# Table of density and elastic constant C33 for crystals that contain carbon

This table collects the density and elastic constant C33 of 10 crystals that contain carbon. The values come from PBE calculations carried out in the unnamed code.

| crystal | structure | density (g/cm³) | C33 (GPa) |
|---|---|---|---|
| Na4Mg2CS2 | P4/mmm | 1.9 | 39.5 |
| LiCdC12 | P6/mmm | 2.2 | 2.1 |
| Si14GeC | P-42m | 2.6 | 161.2 |
| Si4GeC5 | P3m1 | 3.8 | 513.6 |
| MoSiC2 | P3m1 | 5.2 | 440.2 |
| GeC | R-3m | 5.6 | 390.8 |
| In2CO | P3m1 | 6.3 | 121.0 |
| HfNbAlC | P-3m1 | 8.2 | 270.1 |
| TaNb2C3 | P-6m2 | 9.6 | 703.2 |
| HfMoCN | P-3m1 | 10.8 | 524.0 |

The highest elastic constant C33 in the table belongs to TaNb2C3 (703.2 GPa), the lowest to LiCdC12 (2.1 GPa). Where the elastic constant C33 is higher, the density is mostly higher too. Si4GeC5 and In2CO depart from this. Si4GeC5 has the higher elastic constant C33 (513.6 GPa against 121.0 GPa), yet its density is lower (3.8 g/cm³ against 6.3 g/cm³).